# Volume per atom and Young's modulus for a set of crystals that contain silicon

Please find below the volume per atom and Young's modulus of 14 crystals that contain silicon, which I calculated with PBE in the unnamed code.

```
crystal     structure  volume per atom (Å³)  Young's modulus (GPa)
SiSn3           P-4m2                 32.15                   64.5
SiGe2Sn         P-4m2                 25.69                   95.5
Ba3SrSi8          R32                 25.07                   84.0
Si2Ge3Sn           Cm                 24.39                  105.8
LaZnNiSi         Cmmm                 19.10                  100.4
HfSi2          P6_422                 16.23                  250.1
SiGe2Pb3C6       P31m                 15.05                  213.0
VSi2           P6_222                 12.77                  347.0
Ta4SiC3         Pm-3m                 12.66                  391.6
MnSi2          I4/mcm                 12.54                  284.9
Si4GeSnN8          Pm                 11.90                  218.5
SiC            P6_3mc                 10.50                  431.1
In2SiGeO7        Imma                 10.41                  215.4
SnSiO4        P-42_1m                 10.18                  304.7
```

Crystals with a higher Young's modulus tend, on the whole, to have a smaller volume per atom. For VSi2 and In2SiGeO7 the tendency is reversed. The Young's modulus is 347.0 GPa for VSi2 and 215.4 GPa for In2SiGeO7, while the volume per atom is 12.77 Å³ and 10.41 Å³, so that the volume per atom of VSi2 is larger despite its higher Young's modulus. The volume per atom is largest for SiSn3 and smallest for SnSiO4, at 32.15 Å³ and 10.18 Å³.